## Calculated Young's modulus, elastic constant C13 and bulk modulus of crystals that contain iron

Each of the 6 crystals that contain iron in the table was calculated with SevenNet-0 in SevenNet, and the rows give the resulting Young's modulus, elastic constant C13 and bulk modulus.

| crystal | Young's modulus (GPa) | C13 (GPa) | bulk modulus (GPa) |
|---|---|---|---|
| Fe2Co3Ni2Pt7 (P4mm) | 168.0 | 167 | 208 |
| Mn2FeCo (P4/mmm) | 143.9 | 94 | 94 |
| Mn2FeCo9 (P4/mmm) | 161.3 | 110 | 133 |
| MnFeCo3Ni3 (R-3m) | 124.6 | 81 | 129 |
| LiTl2FeF6 (P-3m1) | 14.8 | 11 | 27 |
| La2FeMoSi2 (P-4m2) | 65.2 | 53 | 67 |

Of all crystals in the table, Fe2Co3Ni2Pt7 has the highest elastic constant C13, at 167 GPa, and LiTl2FeF6 the lowest, at 11 GPa. No two crystals swap places between the ordering by Young's modulus and the ordering by elastic constant C13.